Results for crystals of space group P4/mmm: Debye temperature and elastic constant C33

The following table holds the Debye temperature and elastic constant C33 of 10 crystals of space group P4/mmm. All values come from calculations with PET-OMAD-S in UPET 0.3.1.

| crystal | elastic Debye temperature (K) | C33 (GPa) |
|---|---|---|
| Cs2InTlCl6 | 153.2 | 46 |
| Na2Li4HgPb | 173.1 | 34 |
| InAg6Si | 193.6 | 121 |
| KCu4S3 | 248.2 | 62 |
| ZnNiAu2 | 251.7 | 188 |
| Al2NiCu | 412.5 | 157 |
| LuYAl6 | 426.9 | 136 |
| NbAlRh2 | 438.7 | 304 |
| TiSF2 | 547.9 | 295 |
| TiTa3C4 | 552.0 | 637 |

The Debye temperature and the elastic constant C33 tend to move together: where the Debye temperature is higher, the elastic constant C33 is usually higher too. A case that does not fit is the comparison of LuYAl6 (Debye temperature 426.9 K, elastic constant C33 136 GPa) with ZnNiAu2 (Debye temperature 251.7 K, elastic constant C33 188 GPa), where the higher Debye temperature is accompanied by a lower elastic constant C33. Close values of the Debye temperature (547.9 K for TiSF2, 552.0 K for TiTa3C4) do not bring close values of the elastic constant C33, which are 295 GPa and 637 GPa. The elastic constant C33 is highest for TiTa3C4, at 637 GPa, and lowest for Na2Li4HgPb, at 34 GPa.